The table below lists 8 crystals of space group P6_3/mmc with their lattice parameter a and elastic constant C11. All values were calculated with PBE+D3(BJ) in VASP.

| crystal | a (Å) | C11 (GPa) |
|---|---|---|
| WO2 | 2.8306 | 526 |
| WS2 | 3.1537 | 254 |
| MoS2 | 3.1480 | 232 |
| WSe2 | 3.2806 | 201 |
| NbS2 | 3.3030 | 180 |
| TaSe2 | 3.4273 | 161 |
| GaTe | 4.0751 | 72 |
| InTe | 4.3130 | 50 |

The elastic constant C11 and the lattice parameter a tend to move in opposite directions: where the elastic constant C11 is higher, the lattice parameter a is usually smaller. An exception: WS2 has an elastic constant C11 of 254 GPa and MoS2 one of 232 GPa, so the elastic constant C11 of WS2 is higher. Even so, the lattice parameter a of WS2 (3.1537 Å) is larger than that of MoS2 (3.1480 Å). The 3 crystals that contain tungsten have a mean elastic constant C11 of 327 GPa, while the others average 139 GPa.